## Crystals of space group R-3c that contain oxygen: effective electron mass, effective hole mass and volume per atom

For 8 crystals of space group R-3c that contain oxygen, the table reports the effective electron mass, effective hole mass and volume per atom. These are calculated values: VASP was used with r2SCAN throughout. The column with the mean atomic mass is derived from the formula of each crystal rather than calculated.

```
crystal    electron mass (mₑ)  mean atomic mass (u)  hole mass (mₑ)  volume per atom (Å³)
Al2O3                   0.394                    20             1.1                  8.48
MgCO3                   1.251                    17             3.1                  9.23
ScBO3                   1.484                    21             1.7                 10.08
Mg4PdO6                 0.621                    27             3.1                 10.75
Li2Ta4O11               1.246                    54             1.4                 12.06
Ta4Ag2O11               0.505                    66             2.1                 12.17
LuScO3                  0.697                    54             0.9                 13.42
SrCO3                   0.689                    30             2.7                 14.47
```

The largest effective electron mass in the table belongs to ScBO3, at 1.484 mₑ. The smallest belongs to Al2O3, at 0.394 mₑ. In this table, the mean atomic mass and the effective electron mass show no clear relation to each other.